## Crystals of space group Pmm2: volume per atom and density

Calculations with PBE in VASP gave the volume per atom and density shown here. The table contains 10 crystals of space group Pmm2. No calculation was needed for the mean atomic mass. The formula determines it.

<table>
<tr><th>crystal</th><th>volume per atom (Å³)</th><th>mean atomic mass (u)</th><th>density (g/cm³)</th></tr>
<tr><td>ZnCdHg2Te4</td><td>34.8</td><td>136</td><td>6.51</td></tr>
<tr><td>AlIn3Sb3P</td><td>32.2</td><td>96</td><td>4.95</td></tr>
<tr><td>Al2In2Sb3As</td><td>31.4</td><td>90</td><td>4.79</td></tr>
<tr><td>Si3GeSn4</td><td>28.3</td><td>79</td><td>4.63</td></tr>
<tr><td>Lu2Zn4CoPb4</td><td>21.9</td><td>136</td><td>10.32</td></tr>
<tr><td>Na4ZnFe3As4</td><td>19.0</td><td>52</td><td>4.55</td></tr>
<tr><td>Ti4Al2BiSb</td><td>18.4</td><td>72</td><td>6.49</td></tr>
<tr><td>Ni3CuAg2Sn2</td><td>15.3</td><td>87</td><td>9.42</td></tr>
<tr><td>ZrHf2TaO8</td><td>11.2</td><td>63</td><td>9.38</td></tr>
<tr><td>MnFe6Co</td><td>10.2</td><td>56</td><td>9.11</td></tr>
</table>

- The largest value of the volume per atom is 34.8 Å³, for ZnCdHg2Te4. The smallest is 10.2 Å³, for MnFe6Co.
- As a rule, a larger volume per atom comes with a higher mean atomic mass. The trend is clear but not strict.
- Against the trend, the mean atomic mass of Al2In2Sb3As is lower than that of Lu2Zn4CoPb4, at 90 u against 136 u. This holds although the volume per atom of Al2In2Sb3As is larger, at 31.4 Å³ against 21.9 Å³.

These calculations do not tell whether each crystal can be made. A few of them have only been described on paper.